Runs in the unnamed plane-wave code with r2SCAN gave the density, net spin moment per atom and volume per atom of the 6 crystals that contain germanium listed in the table. Mean atomic masses were taken from the formulas, not from the calculations.

```
crystal,density (g/cm³),net moment per atom (μB),mean atomic mass (u),volume per atom (Å³)
Sc2V2SiGe (P4mm),4.8,0.18,48.8,16.79
V2Co4SiGe3 (Amm2),7.2,0.59,58.4,13.52
VCo6Ge6 (P6/mmm),8.4,0.64,64.6,12.79
MnNi4Ge3 (Im-3m),8.6,0.56,63.4,12.22
CrCo2Ge (Heusler),8.8,1.00,60.6,11.50
FeCoRuGe (F-43m),9.6,1.25,72.1,12.52
```

In most cases, a crystal with a higher density showed a smaller volume per atom. Against this tendency, the volume per atom of FeCoRuGe (12.52 Å³) was larger than that of MnNi4Ge3 (12.22 Å³), even though FeCoRuGe had the higher density (9.6 g/cm³ against 8.6 g/cm³). Why FeCoRuGe was denser than MnNi4Ge3 despite more volume per atom: its atoms were heavier on average (72.1 u against 63.4 u). With density equal to mean atomic mass over volume per atom, this was the full explanation.